**Refractive index at 589 nm and median optical transition energy of crystals that contain selenium**

The table lists the refractive index at 589 nm and median optical transition energy of 9 crystals that contain selenium, all calculated with r2SCAN (shifted to the PBE0 gap) in VASP.

| crystal | refractive index at 589 nm | median optical transition energy (eV) |
|---|---|---|
| CdCu2SiSe4 (I-42m) | 2.881 | 6.4 |
| MgSn2SeS2 (I4/mmm) | 4.141 | 4.4 |
| Mg2Ag4GeSnSe8 (C2) | 2.704 | 6.4 |
| MgPb2SeS2 (I4/mmm) | 3.255 | 4.9 |
| MgAg2SnSe4 (I-4) | 2.769 | 6.3 |
| CdCu2GeSe4 (I-42m) | 3.262 | 5.4 |
| PbSe2 (Pbcn) | 3.494 | 4.4 |
| MgAg2GeSe4 (I-4) | 2.655 | 6.5 |
| GaCuSe2 (I-42d) | 3.108 | 6.3 |

Among these crystals, MgAg2GeSe4 has the lowest refractive index at 589 nm, 2.655, and MgSn2SeS2 the highest, 4.141. Crystals with a higher median optical transition energy tend to have a lower refractive index at 589 nm.

One exception is CdCu2SiSe4, which has a higher median optical transition energy than MgAg2SnSe4 (6.4 eV against 6.3 eV) but a higher refractive index at 589 nm (2.881 against 2.769). A mean refractive index at 589 nm of 2.709 belongs to the 3 crystals that contain silver, and one of 3.357 to all the others.